# Computed volume per atom and density for a set of crystals that contain nitrogen

What follows is a table of volume per atom and density for 19 crystals that contain nitrogen, computed with CP2K at the PBE+D3 level. The mean atomic mass in the table is not a result of the calculations but follows directly from the chemical formula.

\begin{tabular}{lrrrr}
\hline
crystal & structure & volume per atom (Å³) & mean atomic mass (u) & density (g/cm³) \\
\hline
LaN & rock salt & 18.5 & 76.46 & 6.859 \\
AlB5N6 & Amm2 & 10.1 & 13.76 & 2.266 \\
InBPN & P3m1 & 14.0 & 42.65 & 5.066 \\
AlB5N6 & P-62m & 9.9 & 13.76 & 2.300 \\
Si3Ge3N8 & P-6 & 11.5 & 29.59 & 4.258 \\
Si3N4 & P6\_3/m & 10.5 & 20.04 & 3.156 \\
Si3Pb3N8 & R3 & 13.3 & 58.42 & 7.305 \\
AlBPN & P-6m2 & 14.8 & 20.69 & 2.320 \\
Mg2CdN2 & P-3m1 & 13.0 & 37.81 & 4.813 \\
B2PN & P-4m2 & 8.7 & 16.65 & 3.192 \\
Zn2NCl & R3m & 16.9 & 45.05 & 4.426 \\
GaN & WC type & 10.3 & 41.87 & 6.775 \\
GaIn2N3 & P3m1 & 14.6 & 56.90 & 6.472 \\
MgSnN2 & Ima2 & 17.2 & 42.76 & 4.139 \\
Cu2BrN & C2 & 17.6 & 55.25 & 5.213 \\
Ba3N & P6\_3/mcm & 44.8 & 106.50 & 3.952 \\
Cu4HN & P-43m & 10.8 & 44.87 & 6.870 \\
Al2GaInN4 & I-4 & 12.0 & 36.82 & 5.105 \\
ZnGeN2 & R3m & 11.9 & 41.51 & 5.778 \\
\hline
\end{tabular}

A larger volume per atom mostly goes together with a higher mean atomic mass in this set, with some exceptions. An example that runs the other way is AlBPN, whose volume per atom of 14.8 Å³ is larger than the 10.8 Å³ of Cu4HN, while its mean atomic mass, 20.69 u, is lower than the 44.87 u found for Cu4HN. The volume per atom is largest for Ba3N, with 44.8 Å³, and smallest for B2PN, with 8.7 Å³.